## Computed band gap and Young's modulus for a set of crystals that contain nitrogen

With VASP, the band gap and Young's modulus were computed at the optB86b-vdW level for 8 crystals that contain nitrogen, which are collected in the following table.

```
crystal,band gap (eV),Young's modulus (GPa)
InN (rock salt),0.000,249.28
CrN (I4/mmm),0.000,371.56
ScN (rock salt),0.000,390.94
YN (rock salt),0.180,304.04
Sc2InN3 (P-3m1),1.026,303.91
ScAlN2 (P-4m2),2.141,157.17
ScAl3N4 (P-43m),3.259,211.58
AlN (rock salt),4.601,520.02
```

No clear relation between the Young's modulus and the band gap is seen in this table. A mean band gap of 3.334 eV is obtained for the 3 crystals that contain aluminium, compared with 0.241 eV for the others.